### Calculated band gap, effective electron mass and effective hole mass of crystals of three elements

The following table summarizes the band gap, effective electron mass and effective hole mass of 10 crystals of three elements, as calculated with VASP at the PBE+D3(BJ) level. The crystal structures had been relaxed beforehand with r2SCAN.

```
crystal                     band gap (eV)  electron mass (mₑ)  hole mass (mₑ)
Ge4Se7S (C2)                         1.75                 1.2            0.50
Ca3ZnF8 (Pm-3m)                      5.14                 0.6            2.99
CaZn3F8 (Pm-3m)                      3.86                 0.4            2.19
Al3AsP2 (P3m1)                       1.37                 0.3            0.31
Al2AsP (R3m)                         1.38                 0.3            0.29
AlInS3 (Cc)                          1.73                 0.3            1.38
CsPbBr3 (cubic perovskite)           1.67                 0.2            0.16
CsPbI3 (cubic perovskite)            1.40                 0.2            0.14
Ga2HgSe4 (I-4)                       1.00                 0.1            0.25
Al4Sb3As (R3m)                       0.44                 0.1            0.18
```

Crystals with a larger band gap tend to have a larger effective electron mass as well. An exception is found for CsPbBr3 and Al3AsP2. The band gap of CsPbBr3 is larger (1.67 eV against 1.37 eV), yet its effective electron mass is smaller (0.2 mₑ against 0.3 mₑ). A similar band gap does not imply a similar effective electron mass, as shown by Ge4Se7S (1.75 eV, 1.2 mₑ) and AlInS3 (1.73 eV, 0.3 mₑ).